This table gives calculated lattice parameter b, lattice parameter a and density for 6 crystals of space group Pnma that contain iodine. The method is PET-MAD-S 1.6, and the program is UPET.

\begin{tabular}{lrrr}
\hline
crystal & b (Å) & a (Å) & density (g/cm³) \\
\hline
TlPbI3 & 4.6828 & 10.2640 & 6.3 \\
SrI2 & 4.9658 & 12.4281 & 4.4 \\
RbBaI3 & 5.1915 & 9.2651 & 4.2 \\
BiSI & 4.2004 & 8.6880 & 6.3 \\
BiSeI & 4.2610 & 8.8976 & 6.6 \\
CsPbI3 & 4.8489 & 10.6162 & 5.2 \\
\hline
\end{tabular}

The highest density belongs to BiSeI (6.6 g/cm³), the lowest density to RbBaI3 (4.2 g/cm³). There is a tendency for the lattice parameter b to be smaller in crystals whose density is higher. BiSeI and BiSI go against the tendency. With 6.6 g/cm³ against 6.3 g/cm³, the density of BiSeI is higher, while its lattice parameter b, 4.2610 Å, is larger than that of BiSI, 4.2004 Å.